Crystals of three elements: minimum optical phonon frequency, maximum zone-centre phonon frequency without LO shift and minimum direct gap

We calculated the minimum optical phonon frequency, maximum zone-centre phonon frequency without LO shift and minimum direct gap of 9 crystals of three elements. The method was PBEsol, and the program was the unnamed code.

```
crystal   structure  min. optical phonon at Γ (cm⁻¹)  max. phonon at Γ, no LO shift (cm⁻¹)  minimum direct gap (eV)
Be5CdTe6       P31m                               54                                 489.2                     2.31
Na3SbSe4      I-43m                               61                                 245.9                     0.88
MgZn2Te3       Imm2                               49                                 260.2                     1.52
Zn2CdTe3      I-4m2                               40                                 184.2                     0.95
Cd3HgTe4       P3m1                               20                                 154.7                     0.18
Mg5CdS6        C2/m                              100                                 333.1                     2.00
AlIn3P4          Cm                               52                                 394.0                     1.13
NaBiS2         R-3m                               92                                 252.4                     1.54
SnSiO4         C2/m                              -80                                1141.2                     2.70
```

SnSiO4 has the largest minimum direct gap in the table, 2.70 eV. Cd3HgTe4 has the smallest, 0.18 eV. Crystals with a larger minimum direct gap mostly have a higher maximum zone-centre phonon frequency without LO shift as well. There are exceptions. Among the departures from this tendency is NaBiS2. Its minimum direct gap of 1.54 eV exceeds the 1.13 eV of AlIn3P4, whereas its maximum zone-centre phonon frequency without LO shift (252.4 cm⁻¹) is lower than the 394.0 cm⁻¹ found for AlIn3P4. Look for negative numbers in the frequency column. Each one is an imaginary frequency. A structure with such a frequency is not stable in this form.